Results for crystals of three elements: density, volume per atom and formation energy

We calculate density, volume per atom and formation energy for 15 crystals of three elements with r2SCAN, running the unnamed code, and list the results below. We take the mean atomic mass from the formula, not from the calculations.

| crystal | density (g/cm³) | mean atomic mass (u) | volume per atom (Å³) | formation energy (eV/atom) |
|---|---|---|---|---|
| Mg2Be9Ga (P-62m) | 2.470 | 17 | 11.17 | 0.3602 |
| Si4GeSn3 (Cm) | 4.396 | 68 | 25.55 | 0.1127 |
| Ge3Se2S (C2/m) | 5.290 | 68 | 21.34 | -0.1352 |
| In3Sb2P (I-4m2) | 5.377 | 103 | 31.86 | -0.2251 |
| NiPdSn2 (Pmc2_1) | 9.215 | 101 | 18.13 | -0.3187 |
| TiNbAl2 (I-4m2) | 4.911 | 49 | 16.46 | -0.3822 |
| YAg2P2 (I4/mmm) | 6.545 | 73 | 18.60 | -0.5047 |
| AlAgS2 (P3m1) | 4.502 | 50 | 18.35 | -0.8600 |
| LuTaS2 (P-6m2) | 8.342 | 105 | 20.90 | -1.1459 |
| Hf2CN (P-6m2) | 13.150 | 96 | 12.09 | -1.3786 |
| Ti4CO (I4_1md) | 4.821 | 37 | 12.60 | -1.4131 |
| InAsO4 (Cmmm) | 6.386 | 42 | 11.00 | -1.4425 |
| BaSrO4 (I422) | 5.305 | 48 | 15.08 | -1.8783 |
| BaNb2O6 (P-31m) | 4.952 | 47 | 15.62 | -3.1063 |
| Ce3TiO8 (C2/m) | 6.674 | 50 | 12.36 | -3.4531 |

The table shows the volume per atom mostly following the mean atomic mass: higher mean atomic mass, larger volume per atom. Not every pair follows the pattern. For Hf2CN and TiNbAl2, the mean atomic masses are 96 u and 49 u, so Hf2CN has the higher mean atomic mass, yet the volumes per atom are 12.09 Å³ and 16.46 Å³, and the volume per atom of Hf2CN is the smaller one. In3Sb2P matches LuTaS2 closely in mean atomic mass (103 u against 105 u) but not in volume per atom, where it has 31.86 Å³ against 20.90 Å³. We split the table: 5 crystals contain oxygen and average 13.33 Å³ for the volume per atom, the remaining ones 19.45 Å³. In3Sb2P has the largest volume per atom in the table, at 31.86 Å³, and InAsO4 the smallest, at 11.00 Å³.